**Calculated volume per atom and band gap for crystals of space group C2 that contain oxygen**

For 9 crystals of space group C2 that contain oxygen, I calculated the volume per atom and band gap with PBE in the unnamed plane-wave code, and the results are in the table below. The average atomic mass column needs no calculation beyond the formula itself.

```
crystal,mean atomic mass (u),volume per atom (Å³),band gap (eV)
Si4GeC3O16,19.87,11.7,5.1
V2MnCuO7,30.21,12.8,0.2
AuB3O6,32.54,12.4,0.0
GeC2O6,21.41,9.3,4.1
V5O12,26.28,14.5,0.0
Si4Ge3CO16,24.93,14.0,4.3
Si2SnO6,30.10,14.9,3.3
Nb5O12,38.62,16.9,0.0
Si2GeCO8,22.40,12.4,4.5
```

Take V2MnCuO7 and Si2SnO6. Their mean atomic mass is almost equal (30.21 u against 30.10 u), while their band gap differs clearly (0.2 eV against 3.3 eV). Where the mean atomic mass is higher, the band gap tends to be smaller. V2MnCuO7 doesn't follow this. Its mean atomic mass is higher than that of V5O12 (30.21 u against 26.28 u), yet its band gap, 0.2 eV, is larger than the 0.0 eV of V5O12. A mean band gap of 4.5 eV holds for the 4 crystals that contain germanium, compared with 0.7 eV for the others.

As usual for PBE, expect these band gaps to be smaller than measured ones.